### Point defects in crystals that contain strontium, computed defect formation energy and maximum shift of a host atom

Listed here are 11 point defects in crystals that contain strontium together with their defect formation energy and maximum shift of a host atom, each calculated with PET-OMat-S in UPET 0.3.1.

```
crystal      crystal structure                                                                                defect  defect formation energy (eV)  max. shift of a host atom (Å)
Sr2As                   I4/mmm                                            Sr vacancy (8-fold site), cell of 29 atoms                         −1.60                           0.49
Sr2HfTiO6                 I4/m                                                   Hf-on-Ti antisite, cell of 40 atoms                         −1.15                           0.12
SrAuSi3                   I4mm  Si vacancy (4-fold site), +0.75% biaxial strain in the (001) plane, cell of 24 atoms                          0.25                           0.13
Sr3CaSi8                   R32                                            Si vacancy (site 1 of 2), cell of 23 atoms                          0.83                           0.62
Sr2ZrCu2Se5               C2/m                                                     Se interstitial, cell of 31 atoms                          1.32                           1.24
SrZn2P2                  P-3m1                                                     Zn interstitial, cell of 31 atoms                          2.06                           0.13
SrGa2NiPt               P4/nmm                                                     Sr interstitial, cell of 31 atoms                          3.11                           2.43
Sr3NbAl2O9               P-3m1                                                   Sr-on-Al antisite, cell of 45 atoms                          6.55                           0.67
SrO                  rock salt                                                     Sr interstitial, cell of 33 atoms                          6.72                           0.54
Sr2TiO4                   Fmmm                   Ti vacancy, −2% biaxial strain in the (110) plane, cell of 34 atoms                         14.21                           0.22
SrTiO3                  I4/mcm                                                          Ti vacancy, cell of 39 atoms                         14.39                           0.18
```

Of the crystals in the table, the Sr interstitial in SrGa2NiPt has the largest maximum shift of a host atom (2.43 Å) and the Hf-on-Ti antisite in Sr2HfTiO6 the smallest (0.12 Å). For these crystals, knowing the defect formation energy gives little indication of the maximum shift of a host atom. Taking the 3 crystals that contain titanium as a group gives a mean maximum shift of a host atom of 0.17 Å, compared with 0.78 Å for the rest of the table.

For the defect energies, the defects are neutral and atoms are exchanged with the pure elements.